Maximum zone-centre phonon frequency without LO shift, mean nearest-neighbour distance, formation energy and density computed for crystals that contain tin

Calculations with PET-OMat-S in UPET 0.3.1 give the maximum zone-centre phonon frequency without LO shift, mean nearest-neighbour distance, formation energy and density of the 7 crystals that contain tin shown in the table.

| crystal | max. phonon at Γ, no LO shift (cm⁻¹) | mean nearest-neighbour distance (Å) | formation energy (eV/atom) | density (g/cm³) |
|---|---|---|---|---|
| Ti2Sn2Pb3C3 (P3m1) | 601.57 | 2.3513 | 1.007 | 7.7 |
| CuAg3Au2Sn2 (Amm2) | 151.37 | 2.8683 | -0.020 | 11.3 |
| InCuAu2Sn4 (P2/m) | 177.13 | 2.7409 | -0.073 | 8.9 |
| NiCuSn (I4/mmm) | 226.35 | 2.5620 | -0.110 | 8.9 |
| Ge2Sn2TeSe3 (Pmmm) | 139.18 | 2.9522 | -0.235 | 5.8 |
| CdSnPbS3 (P3m1) | 227.63 | 2.8550 | -0.483 | 6.1 |
| BaSrSn (half-Heusler) | 96.53 | 3.5717 | -0.580 | 4.1 |

Of all entries, BaSrSn has the largest mean nearest-neighbour distance (3.5717 Å) and Ti2Sn2Pb3C3 the smallest (2.3513 Å). A higher maximum zone-centre phonon frequency without LO shift mostly goes with a smaller mean nearest-neighbour distance in this table. An exception: CdSnPbS3 has a higher maximum zone-centre phonon frequency without LO shift than InCuAu2Sn4 (227.63 cm⁻¹ and 177.13 cm⁻¹), but the mean nearest-neighbour distance of CdSnPbS3, 2.8550 Å, is larger than that of InCuAu2Sn4, 2.7409 Å. Calculations of this kind do not show whether all of these crystals can be made. Some of them exist only on paper.